## Computed band gap and formation energy for crystals that contain zinc

Calculations with PBEsol, run in VASP, provide the band gap and formation energy of the 16 crystals that contain zinc below. The mean atomic mass does not come from the calculations. It follows from the formula.

| crystal | structure | band gap (eV) | mean atomic mass (u) | formation energy (eV/atom) |
|---|---|---|---|---|
| ZnPb3Te4 | Cmmm | 0.00 | 149.67 | -0.271 |
| ZnSn | Pbca | 0.00 | 92.04 | 0.125 |
| Zn2Cd4Te3S3 | C2 | 0.56 | 88.28 | -0.484 |
| Zn2TeSe | Pmc2_1 | 1.03 | 84.33 | -0.513 |
| Zn3Hg2S5 | R3m | 0.31 | 75.76 | -0.522 |
| ZrZnCu2Se4 | Ama2 | 0.23 | 74.95 | -0.625 |
| ZnSn2SeS2 | Imm2 | 0.00 | 74.32 | -0.338 |
| ZnNi | R-3m | 0.00 | 62.04 | -0.152 |
| Zn3SiO | Imma | 0.00 | 48.04 | -0.223 |
| Li4ZnIn2Co | R3m | 0.00 | 47.71 | -0.148 |
| BaZnF4 | Cmc2_1 | 4.54 | 46.45 | -3.127 |
| Mg3Zn2BeCd2S8 | Cmm2 | 2.33 | 43.37 | -1.001 |
| ZnHgSi2B4C2 | Pm | 0.00 | 38.94 | 0.426 |
| TiZnF6 | R-3 | 4.24 | 28.40 | -3.012 |
| Li6ZnCl8 | Fm-3m | 4.42 | 26.04 | -1.731 |
| Li4Zn2SiGeO8 | Pm | 3.46 | 24.20 | -2.156 |

At 0.426 eV/atom, the formation energy of ZnHgSi2B4C2 is the highest in the table. The lowest formation energy belongs to BaZnF4, with -3.127 eV/atom. In most pairs of crystals, the one with the larger band gap has the lower formation energy. One exception involves Zn2Cd4Te3S3 and ZrZnCu2Se4. The band gap of Zn2Cd4Te3S3 (0.56 eV) exceeds that of ZrZnCu2Se4 (0.23 eV), while its formation energy (-0.484 eV/atom) is higher than that of ZrZnCu2Se4 (-0.625 eV/atom).